Point defects in crystals that contain zirconium: distance to the site's neighbours, density of states near the Fermi level and change in volume per atom

The distance to the site's neighbours, density of states near the Fermi level and change in volume per atom of 9 point defects in crystals that contain zirconium were computed with r2SCAN in the unnamed code. The table collects the results.

```
crystal	crystal structure	defect	mean distance to neighbours (Å)	DOS within 0.4 eV of the Fermi level (states/eV per atom)	change in volume (%)
Ba3ZrNb2O9	P-3m1	16.7% Bi	2.27	0.189	3.34
ZrOs	CsCl type	6.25% Co	2.81	0.207	-0.33
Zr2CS	P6_3/mmc	P-doped, cell of 32 atoms	2.67	0.215	0.20
Zr2CN	P4/mmm	O-doped, cell of 32 atoms	2.40	0.266	-0.32
Zr4HfC2N3	R3m	Cl-doped, cell of 30 atoms	2.60	0.270	2.99
Zr2Mo2SiC3	P6_3mc	8.33% Sc	2.31	0.362	-0.31
Zr2HfTi2N5	C2/m	16.7% Ta	2.21	0.371	-0.97
ZrNi2Si2	I4/mmm	10% Ga	2.34	0.606	0.88
Zr3AlIn2	P4/mmm	Tl-doped, cell of 24 atoms	3.06	0.607	1.34
```

The change in volume per atom and the distance to the site's neighbours show no clear relation in this table. The distance to the site's neighbours is largest for Tl-doped Zr3AlIn2 and smallest for Zr2HfTi2N5 with 16.7% Ta.